For 6 films that contain lead, the table gives surface energy, ionisation energy and minimum direct gap. The values come from WC calculations run in SIESTA 5.4.2.

```
crystal         crystal structure    film  surface energy (J/m²)  ionisation energy (eV)  minimum direct gap (eV)
PbTe(001)               rock salt   9.7 Å                  0.306                   4.633                     0.86
WPbO4(001)                 I4_1/a  11.9 Å                  0.323                   6.978                     3.00
PbS(001)                rock salt   9.0 Å                  0.355                   4.467                     0.93
SnPbSeS(11-20)                R3m   8.4 Å                  0.395                   4.479                     1.02
Cd4PbS5(010)                 C2/m   3.9 Å                  0.488                   5.393                     1.86
PbCO3(010)                   Pnma   5.2 Å                  0.514                   6.419                     3.76
```

Of all entries, WPbO4(001) has the highest ionisation energy (6.978 eV) and PbS(001) the lowest (4.467 eV). Crystals with a higher ionisation energy mostly have a larger minimum direct gap as well. The trend does not hold for PbTe(001) and PbS(001). Although the ionisation energy of PbTe(001) is higher (4.633 eV versus 4.467 eV), its minimum direct gap is smaller (0.86 eV versus 0.93 eV). For the 3 entries that contain sulfur, the mean ionisation energy comes to 4.780 eV, while the rest come to 6.010 eV.